## Table of density of states near the Fermi level and work function for films with (001) faces

The table lists density of states near the Fermi level and work function for 13 films with (001) faces. All values were calculated with revPBE in GPAW. The structures used here come from a prior relaxation with PBEsol.

```
crystal        crystal structure                     film  DOS within 0.2 eV of the Fermi level (states/eV per atom)  work function (eV)
Li4RhH4(001)                I4/m                    8.0 Å                                                      0.172               2.858
Cd3Fe2O5(001)                  –  12 Å, Fe at the surface                                                      0.836               3.463
TiSi2(001)                  Fddd                   12.7 Å                                                      0.556               3.554
Fe2As(001)                P4/nmm                    5.8 Å                                                      0.711               4.009
Cd2Sn(001)                     –   7 Å, Cd at the surface                                                      0.526               4.010
Cd2Au3(001)                 C2/m                    9.5 Å                                                      0.294               4.199
WSi2(001)                 I4/mmm                    3.9 Å                                                      1.033               4.362
FeB(001)                    Pnma                    5.9 Å                                                      0.585               4.417
TiC(001)               rock salt                   10.7 Å                                                      0.157               4.430
CoB(001)                    Pnma                    7.8 Å                                                      0.702               4.711
Fe3CoB4(001)                   –   8 Å, Co at the surface                                                      0.677               4.817
Au(001)                      fcc                   10.2 Å                                                      0.260               4.855
CoP(001)                    Pnma                    5.5 Å                                                      0.667               5.092
```

In this table, the work function and the density of states near the Fermi level show no clear relation. The density of states near the Fermi level ranges from 0.157 states/eV per atom for TiC(001) to 1.033 states/eV per atom for WSi2(001). The work function is almost equal for Fe3CoB4(001) (4.817 eV) and Au(001) (4.855 eV). The density of states near the Fermi level, however, is 0.677 states/eV per atom for the first and 0.260 states/eV per atom for the second.